The calculations covered 6 point defects in crystals that contain manganese. They were done in GPAW 26.7.0 with PBEsol. The table records the defect formation energy and maximum atomic spin moment for each.

<table>
<tr><th>crystal</th><th>crystal structure</th><th>defect</th><th>defect formation energy (eV)</th><th>max. spin moment of an atom (μB)</th></tr>
<tr><td>KMnAs</td><td>P4/nmm</td><td>O interstitial, cell of 25 atoms</td><td>-0.7</td><td>3.34</td></tr>
<tr><td>SrMn2P2</td><td>P-3m1</td><td>Mn vacancy, cell of 29 atoms</td><td>1.5</td><td>2.09</td></tr>
<tr><td>MnGeO3</td><td>R-3</td><td>Ge vacancy, cell of 39 atoms</td><td>2.0</td><td>4.27</td></tr>
<tr><td>MnO2</td><td>rutile</td><td>Mn vacancy, cell of 23 atoms</td><td>2.0</td><td>2.23</td></tr>
<tr><td>MnS2</td><td>Pa-3</td><td>Mn vacancy, cell of 23 atoms</td><td>2.3</td><td>1.40</td></tr>
<tr><td>NaMnAs</td><td>P4/nmm</td><td>Na-on-As antisite, cell of 24 atoms</td><td>4.1</td><td>3.34</td></tr>
</table>

The defect formation energy was highest for the Na-on-As antisite in NaMnAs (4.1 eV) and lowest for the O interstitial in KMnAs (-0.7 eV). We looked for a link between maximum atomic spin moment and defect formation energy. The table showed none that was clear.